Crystals that contain aluminium: mean nearest-neighbour distance, Fermi velocity and density

We calculated mean nearest-neighbour distance, Fermi velocity and density for 6 crystals that contain aluminium with r2SCAN+D3(BJ)-ATM, using the unnamed plane-wave code, and put the results in the table below.

| crystal | structure | mean nearest-neighbour distance (Å) | mean Fermi velocity (×10⁵ m/s) | density (g/cm³) |
|---|---|---|---|---|
| VAl3 | I4/mmm | 2.64 | 2.26 | 3.8 |
| Al2Sn | antifluorite | 2.86 | 8.18 | 4.0 |
| LiAlTe2 | Amm2 | 2.70 | 6.17 | 4.5 |
| TiAl2Ag | P4/mmm | 2.80 | 4.49 | 5.5 |
| AlCuTe2 | Amm2 | 2.69 | 9.19 | 5.7 |
| AlCu2Ag | P-6m2 | 2.44 | 9.54 | 6.9 |

There's a general trend here: the higher the density, the higher the Fermi velocity, more or less. TiAl2Ag and Al2Sn don't follow the trend. The density of TiAl2Ag is 5.5 g/cm³, that of Al2Sn 4.0 g/cm³, yet TiAl2Ag has the lower Fermi velocity: 4.49 ×10⁵ m/s against 8.18 ×10⁵ m/s.